I used VASP 6.6.1 with SOGGA to calculate the volume per atom, density and band gap of the 10 crystals that contain gallium in this table. The mean atomic mass needs no calculation beyond the formula itself.

<table>
<tr><th>crystal</th><th>structure</th><th>volume per atom (Å³)</th><th>density (g/cm³)</th><th>band gap (eV)</th><th>mean atomic mass (u)</th></tr>
<tr><td>Al4GaIr5</td><td>P4/mmm</td><td>13.355</td><td>14.2</td><td>0.00</td><td>114</td></tr>
<tr><td>Al3GaIn2Sb6</td><td>P3m1</td><td>30.583</td><td>5.0</td><td>0.00</td><td>93</td></tr>
<tr><td>Ga4BiAs3</td><td>P-43m</td><td>24.463</td><td>6.0</td><td>0.00</td><td>89</td></tr>
<tr><td>AlGaRu2</td><td>Heusler</td><td>13.171</td><td>9.4</td><td>0.00</td><td>75</td></tr>
<tr><td>NaGaSe2</td><td>I-42d</td><td>25.577</td><td>4.1</td><td>1.73</td><td>63</td></tr>
<tr><td>Ga2AsN</td><td>Cm</td><td>15.977</td><td>5.9</td><td>0.46</td><td>57</td></tr>
<tr><td>Ga3AsN2</td><td>Cmc2_1</td><td>14.183</td><td>6.1</td><td>1.35</td><td>52</td></tr>
<tr><td>Al4GaCu5</td><td>P4/mmm</td><td>12.990</td><td>6.3</td><td>0.00</td><td>50</td></tr>
<tr><td>AlGa2AsN2</td><td>P3m1</td><td>13.964</td><td>5.3</td><td>0.00</td><td>45</td></tr>
<tr><td>GaN</td><td>wurtzite</td><td>11.270</td><td>6.2</td><td>1.92</td><td>42</td></tr>
</table>

The volume per atom ranges from 11.270 Å³ for GaN to 30.583 Å³ for Al3GaIn2Sb6. As a rule in this table, a larger volume per atom goes together with a lower density. An exception is Al4GaIr5: its volume per atom is larger than that of GaN (13.355 Å³ against 11.270 Å³), yet its density is higher (14.2 g/cm³ against 6.2 g/cm³). Although the atoms of Al4GaIr5 take up more room than those of GaN, Al4GaIr5 is denser. The reason is the mean atomic mass: 114 u for Al4GaIr5 against 42 u for GaN. Density is that mass divided by the volume per atom. Similar volume per atom does not mean similar density here: Al4GaIr5 (13.355 Å³, 14.2 g/cm³) and AlGaRu2 (13.171 Å³, 9.4 g/cm³). Among the entries, 4 crystals contain nitrogen. Their mean volume per atom is 13.848 Å³, while the others average 20.023 Å³.